# Crystals of three elements: transverse speed of sound, Poisson's ratio and longitudinal speed of sound

We calculated the transverse speed of sound, Poisson's ratio and longitudinal speed of sound of 7 crystals of three elements. The method was RPBE, and the program was GPAW 26.7.0. Unlike the other columns, the mean atomic mass is not computed. It is fixed by the composition.

\begin{tabular}{lrrrrr}
\hline
crystal & structure & transverse speed of sound (km/s) & Poisson's ratio & longitudinal speed of sound (km/s) & mean atomic mass (u) \\
\hline
NbVC2 & P4/mmm & 5.4 & 0.22 & 9.06 & 42.0 \\
Al3As2P & P3m1 & 3.6 & 0.25 & 6.29 & 43.6 \\
Al2SbAs & P-4m2 & 3.0 & 0.24 & 5.08 & 62.7 \\
Ge4TeS3 & Pm-3m & 3.0 & 0.19 & 4.82 & 64.3 \\
HfPtSi & half-Heusler & 2.3 & 0.32 & 4.54 & 133.9 \\
SiGeSn2 & P-4m2 & 2.6 & 0.22 & 4.32 & 84.5 \\
Ge4Te3S & Pm-3m & 2.7 & 0.17 & 4.22 & 88.2 \\
\hline
\end{tabular}

Of all crystals listed, NbVC2 has the highest longitudinal speed of sound (9.06 km/s). Ge4Te3S has the lowest longitudinal speed of sound (4.22 km/s). In this table, the mean atomic mass mostly falls as the longitudinal speed of sound rises. A few crystals may depart from this. The trend does not hold for HfPtSi and SiGeSn2. HfPtSi has a higher longitudinal speed of sound than SiGeSn2 (4.54 km/s and 4.32 km/s). Its mean atomic mass of 133.9 u is still higher than the 84.5 u of SiGeSn2. Averaged over the 3 crystals that contain germanium, the longitudinal speed of sound is 4.45 km/s. Averaged over the rest, it is 6.24 km/s.